Set: 7 sheets that contain tellurium. Quantities: ionisation energy and band gap. Source: PBE+rVV10L calculations in VASP. Before these calculations, the geometries were relaxed with PBE+D3(BJ).

| crystal | form | ionisation energy (eV) | band gap (eV) |
|---|---|---|---|
| Bi2TeSe2 | parallel, Se over Se | 5.7 | 0.9 |
| Ga4TeSe3 | 2 layers | 5.4 | 1.2 |
| BiSbTe3 | single layer | 5.1 | 0.8 |
| BiSb3Te4Se2 | single layer | 5.0 | 0.7 |
| BiSbTe2Se | 2 layers | 4.9 | 0.4 |
| GaTe | 3 layers | 4.7 | 0.6 |
| WTeSe | 4 layers | 4.1 | 0.6 |

Top of the range in ionisation energy: Bi2TeSe2, 5.7 eV. Bottom: WTeSe, 4.1 eV. In most cases, where the ionisation energy is higher, the band gap is larger. BiSbTe2Se goes against this. Its ionisation energy is higher than that of WTeSe (4.9 eV against 4.1 eV). Yet its band gap is smaller (0.4 eV against 0.6 eV). Group 1: the 4 crystals that contain bismuth, mean ionisation energy 5.2 eV. Group 2: all others, mean ionisation energy 4.7 eV.